### Calculated minimum optical phonon frequency, elastic constant C13 and Poisson's ratio of crystals of space group P3m1

Each row is one of 13 crystals of space group P3m1. The columns give the minimum optical phonon frequency, elastic constant C13 and Poisson's ratio. These were calculated in the unnamed plane-wave code with r2SCAN.

| crystal | min. optical phonon at Γ (cm⁻¹) | C13 (GPa) | Poisson's ratio |
|---|---|---|---|
| MgZnCdTe3 | 29.2 | 26.91 | 0.327 |
| Mg3TeS2 | 49.0 | 31.28 | 0.338 |
| Mg6TeSe5 | 29.1 | 32.55 | 0.343 |
| GaBP2 | 74.7 | 39.21 | 0.200 |
| Si5Ge | 91.3 | 39.35 | 0.209 |
| Ga2InAs2N | 45.2 | 48.00 | 0.409 |
| HfTi3Al2C2 | 81.9 | 64.76 | 0.176 |
| TiAlAg | 69.6 | 65.16 | 0.319 |
| MgSnN2 | 135.0 | 71.61 | 0.286 |
| GaCuAg | 66.9 | 73.74 | 0.389 |
| Hf2TiC2N | 113.0 | 121.79 | 0.194 |
| AlCuPt2 | 50.7 | 126.35 | 0.335 |
| TiNb2MoN4 | 132.4 | 167.47 | 0.232 |

The minimum optical phonon frequency and the Poisson's ratio tend to move in opposite directions. A higher minimum optical phonon frequency mostly goes with a lower Poisson's ratio. MgSnN2 is an exception. Its minimum optical phonon frequency is higher than that of HfTi3Al2C2 (135.0 cm⁻¹ against 81.9 cm⁻¹). But its Poisson's ratio is higher: 0.286 against 0.176.

GaCuAg and MgZnCdTe3 are another exception. GaCuAg has the higher minimum optical phonon frequency (66.9 cm⁻¹ against 29.2 cm⁻¹), but its Poisson's ratio is higher: 0.389 against 0.327. Among the crystals, 4 contain titanium. On average, their Poisson's ratio is 0.230. The remaining crystals average 0.315.